## Computed values of density of states near the Fermi level, mean nearest-neighbour distance and shear modulus for crystals that contain manganese

The following values of density of states near the Fermi level, mean nearest-neighbour distance and shear modulus were obtained from LDA calculations in SIESTA for 6 crystals that contain manganese.

| crystal | DOS within 0.2 eV of the Fermi level (states/eV per atom) | mean nearest-neighbour distance (Å) | shear modulus (GPa) |
|---|---|---|---|
| VMn (CsCl type) | 0.4 | 2.4388 | 130.1 |
| MnSi (CsCl type) | 0.9 | 2.3827 | 119.9 |
| Mn2FeSb (F-43m) | 0.9 | 2.5339 | 87.1 |
| MnZn (CsCl type) | 0.6 | 2.5000 | 59.9 |
| MnNi (CsCl type) | 0.9 | 2.4513 | 56.7 |
| MnNi2Sn (Heusler) | 0.7 | 2.5492 | 37.6 |

The mean nearest-neighbour distance broadly runs against the shear modulus: where the shear modulus is higher, the mean nearest-neighbour distance is mostly smaller. The tendency does not hold for every pair. For Mn2FeSb, the shear modulus is higher than for MnNi (87.1 GPa and 56.7 GPa), but the mean nearest-neighbour distance is larger (2.5339 Å and 2.4513 Å). Of all crystals listed, VMn has the highest shear modulus (130.1 GPa), while MnNi2Sn has the lowest (37.6 GPa).